**The mean nearest-neighbour distance, lattice parameter b and formation energy of crystals of space group Cm that contain arsenic**

Each row of the table is one of 6 crystals of space group Cm that contain arsenic. The columns give the mean nearest-neighbour distance, lattice parameter b and formation energy from rev-vdW-DF2 calculations. CP2K 2026.2 was used for all of them.

```
crystal      mean nearest-neighbour distance (Å)  b (Å)  formation energy (eV/atom)
SbAsTe2Se                                 2.8694  4.144                       −0.10
In5Sb2As3                                 2.7180  4.512                       −0.12
GaIn4Sb2As3                               2.6636  4.446                       −0.13
Ga5Sb2As3                                 2.5345  4.210                       −0.22
As2SeS2                                   2.4587  3.676                       −0.20
In2B2AsN3                                 1.7611  3.363                        0.04
```

The largest lattice parameter b in the table is that of In5Sb2As3. The smallest is that of In2B2AsN3. Crystals with a larger lattice parameter b mostly have a larger mean nearest-neighbour distance as well. This is a tendency, not a strict rule. An exception appears with GaIn4Sb2As3 and SbAsTe2Se. Of the two, GaIn4Sb2As3 has the larger lattice parameter b: 4.446 Å versus 4.144 Å. Its mean nearest-neighbour distance, however, is smaller: 2.6636 Å versus 2.8694 Å.